Table of maximum gap near the Fermi level and defect formation energy for point defects in crystals that contain germanium

This report covers 9 point defects in crystals that contain germanium. Their maximum gap near the Fermi level and defect formation energy were obtained from rVV10 calculations carried out with Quantum ESPRESSO 7.5.

\begin{tabular}{lrrrr}
\hline
crystal & crystal structure & defect & max. gap near the Fermi level (eV) & defect formation energy (eV) \\
\hline
GeSnO2 & P4/nmm & Ge vacancy, cell of 31 atoms & 0.989 & 1.62 \\
Ge3SnSe2S2 & Pm & S interstitial, cell of 33 atoms & 0.897 & 0.80 \\
Sc2Ge2Te5 & P-3m1 & Ge vacancy, cell of 35 atoms & 0.743 & 0.38 \\
GeSnSe2 & Pmc2\_1 & Ge-on-Sn antisite, cell of 32 atoms & 0.684 & 0.42 \\
Ge4TeSe2S & Pm & Ge vacancy (next to 2 Se and 1 Te), cell of 31 atoms & 0.579 & 1.13 \\
GeSb2Te2Se2 & – & Ge vacancy, sheet, cell of 27 atoms & 0.575 & 1.15 \\
Ge8Te3Se3S2 & Pm & Te interstitial, cell of 33 atoms & 0.509 & 2.00 \\
ScGe2SbTe5 & P3m1 & Sc vacancy, cell of 35 atoms & 0.296 & 4.06 \\
Ge2Sb2Te5 & P-3m1 & Te vacancy (next to 3 Ge and 3 Sb), cell of 35 atoms & 0.274 & 1.85 \\
\hline
\end{tabular}

The largest maximum gap near the Fermi level belongs to the Ge vacancy in GeSnO2 (0.989 eV), the smallest maximum gap near the Fermi level to the Te vacancy in Ge2Sb2Te5 (0.274 eV). If you compare two crystals from the table, the one with the larger maximum gap near the Fermi level usually has the lower defect formation energy. The tendency does not hold for the Ge vacancy in GeSnO2 and the Ge-on-Sn antisite in GeSnSe2. The maximum gap near the Fermi level of the Ge vacancy in GeSnO2 is larger, 0.989 eV compared with 0.684 eV, but its defect formation energy, 1.62 eV, is higher than that of the Ge-on-Sn antisite in GeSnSe2, 0.42 eV. If we split the table into the 6 crystals that contain tellurium and the rest, the mean maximum gap near the Fermi level comes out at 0.496 eV and 0.857 eV respectively. We treat the defects as neutral, and the defect energies assume that atoms are exchanged with the pure elements.